Calculations with PET-MAD-S 1.6, run in UPET 0.3.1, supplied the volume per atom and density of the 6 crystals that contain indium collected in the table below. The mean atomic mass does not come from the calculations at all but simply from the composition in the formula.

| crystal | structure | volume per atom (Å³) | density (g/cm³) | mean atomic mass (u) |
|---|---|---|---|---|
| Al3InAs2N2 | Pm | 17.29 | 4.486 | 47 |
| AlGa2InAs4 | R3m | 24.22 | 4.978 | 73 |
| InBAsP | Pmn2_1 | 18.85 | 5.099 | 58 |
| AlIn3P2N2 | Amm2 | 18.74 | 5.112 | 58 |
| In2O3 | Pbcn | 12.32 | 7.481 | 56 |
| In2O3 | Fdd2 | 12.21 | 7.549 | 56 |

The density and the volume per atom tend to pull in opposite directions: where the density is higher, the volume per atom is usually smaller. Not every crystal follows suit. Although InBAsP exceeds Al3InAs2N2 in density, with 5.099 g/cm³ against 4.486 g/cm³, its volume per atom of 18.85 Å³ is larger than that of Al3InAs2N2, which is 17.29 Å³. Although InBAsP has the larger volume per atom, it is still denser than Al3InAs2N2. The reason is simply that its atoms are heavier, with an average mass of 58 u compared with 47 u.